The table below gives band gap and effective electron mass for 13 crystals that contain gallium, all calculated with LDA using GPAW. I used structures that had already been relaxed with HSE06.

| crystal | structure | band gap (eV) | electron mass (mₑ) |
|---|---|---|---|
| RbGaSbH | P3m1 | 0.517 | 0.04 |
| AlGa3In6P10 | C2 | 0.804 | 0.07 |
| GaAlAs2 | P3m1 | 0.719 | 0.07 |
| AlGaIn3P5 | C222_1 | 0.947 | 0.08 |
| Al3GaIn6P10 | C2 | 1.023 | 0.09 |
| ZnGa2CdCu2S6 | P1 | 0.298 | 0.09 |
| ZnGaCuS3 | Cm | 0.408 | 0.12 |
| Ga2AsP | P2_1/m | 0.352 | 0.18 |
| AlGa3As2P2 | P-1 | 0.380 | 0.20 |
| Al5Ga3As4P4 | Cm | 0.392 | 0.22 |
| Al3GaAs2P2 | P-1 | 0.396 | 0.25 |
| GaSiO3 | P-31m | 3.794 | 0.40 |
| GaBN2 | P-4m2 | 3.112 | 0.45 |

I see no clear relation between band gap and effective electron mass in this table. Averaged over the 3 crystals that contain indium, the effective electron mass is 0.08 mₑ, against 0.20 mₑ for the rest.